Calculated mean nearest-neighbour distance, net spin moment per atom, formation energy and density for crystals of space group P3m1

Calculations with PBEsol in GPAW gave the mean nearest-neighbour distance, net spin moment per atom, formation energy and density of the 6 crystals of space group P3m1 listed here.

| crystal | mean nearest-neighbour distance (Å) | net moment per atom (μB) | formation energy (eV/atom) | density (g/cm³) |
|---|---|---|---|---|
| Co2Ag5Pd2Sn3 | 2.624 | 0.247 | -0.0219 | 10.3 |
| Co5CuAg2 | 2.486 | 1.007 | 0.2522 | 9.7 |
| LaCeO3 | 2.384 | 0.200 | -3.3546 | 7.0 |
| TiAlCo8W2 | 2.414 | 0.281 | -0.1446 | 10.8 |
| ZnCoO2 | 1.950 | 0.725 | -0.9939 | 5.6 |
| Co7Ag2Sn3 | 2.508 | 0.689 | 0.1498 | 9.8 |

- Crystals with a higher density mostly had a larger mean nearest-neighbour distance as well.
- One exception was TiAlCo8W2: its density was higher than that of Co7Ag2Sn3 (10.8 g/cm³ against 9.8 g/cm³), yet its mean nearest-neighbour distance was smaller (2.414 Å against 2.508 Å).
- The calculated density was highest for TiAlCo8W2 (10.8 g/cm³) and lowest for ZnCoO2 (5.6 g/cm³).
- The mean density was 9.9 g/cm³ for the 3 crystals that contain silver, and 7.8 g/cm³ for the rest.